# Reading a table of density of states near the Fermi level and net spin moment per atom for crystals that contain cobalt

Each row of the table is one of 12 crystals that contain cobalt, and the columns give the density of states near the Fermi level and net spin moment per atom. These values were obtained by calculation with PBEsol in GPAW 26.7.0. The geometry of each crystal comes from an earlier relaxation with PBE, a separate method.

| crystal | DOS within 0.2 eV of the Fermi level (states/eV per atom) | net moment per atom (μB) |
|---|---|---|
| FeCo (WC type) | 1.557 | 2.0 |
| FeCo7 (Cmm2) | 0.875 | 1.7 |
| Fe2CoCu (P2/m) | 0.875 | 1.7 |
| Co4AgRh (P-6) | 0.843 | 1.3 |
| Co2Cu (I4/mcm) | 1.148 | 1.1 |
| CoAg (R-3m) | 1.102 | 0.9 |
| InCo2Cu (P3m1) | 0.851 | 0.8 |
| Co2PdPtGe2 (P-6m2) | 0.860 | 0.4 |
| AlCo (Pmm2) | 0.809 | 0.4 |
| InCoO3 (P6_3/mmc) | 0.608 | 0.3 |
| Co2Cu2SbAs (P4mm) | 0.824 | 0.0 |
| Ti3Co3Si2Ge (P-6) | 0.807 | 0.0 |

As a rough rule, crystals with a larger net spin moment per atom also tend to have a higher density of states near the Fermi level. The trend breaks for FeCo7 and Co2Cu: FeCo7 has a larger net spin moment per atom (1.7 μB, against 1.1 μB for Co2Cu), but the density of states near the Fermi level of FeCo7 is lower, at 0.875 states/eV per atom against 1.148 states/eV per atom. Averaged over the 3 crystals that contain iron, the net spin moment per atom is 1.8 μB, compared with 0.6 μB for the remaining crystals.